Calculated density of states near the Fermi level and work function of films that contain germanium

We calculated the density of states near the Fermi level and work function of 14 films that contain germanium with LDA, using GPAW, and collected the results in the table. The structures used here come from an earlier relaxation with PBE, a different method.

\begin{tabular}{lrrrr}
\hline
crystal & crystal structure & film & DOS within 0.2 eV of the Fermi level (states/eV per atom) & work function (eV) \\
\hline
TaNi4Si2Ge(010) & – & 12 Å, Ta at the surface & 0.62 & 4.692 \\
TiSiGe(001) & C2/c & 10.9 Å & 0.70 & 4.188 \\
PdPtSiGe(100) & Pmn2\_1 & 3.6 Å & 0.60 & 4.938 \\
CaPd2Ge2(100) & I4/mmm & 8.7 Å & 0.55 & 4.340 \\
GePb(110) & zinc blende & 6.8 Å & 0.44 & 4.669 \\
Ge2PbC(11-20) & P-6m2 & 5.9 Å & 0.37 & 4.249 \\
Ni2PdGe3(010) & – & 10 Å, Pd at the surface & 0.34 & 4.970 \\
PtGe2(100) & – & 12 Å, Ge at the surface & 0.51 & 4.989 \\
LiAg2Ge(110) & Heusler & 9.1 Å & 0.34 & 4.500 \\
ScTaGe4(110) & F222 & 8.9 Å & 0.51 & 4.107 \\
HfVGe(001) & I4/mmm & 14.4 Å & 0.67 & 3.496 \\
Pt2Ge3Pb(100) & – & 12 Å, Pb at the surface & 0.53 & 4.450 \\
TiGe2(100) & Fddd & 6.3 Å & 0.91 & 4.290 \\
Ti2SiGe(110) & – & 7 Å, Ge at the surface & 0.88 & 4.792 \\
\hline
\end{tabular}

Ge2PbC(11-20) and TiGe2(100) have nearly the same work function (4.249 eV and 4.290 eV), but their density of states near the Fermi level differs clearly: 0.37 states/eV per atom against 0.91 states/eV per atom. Knowing the work function of a crystal here tells you little about its density of states near the Fermi level.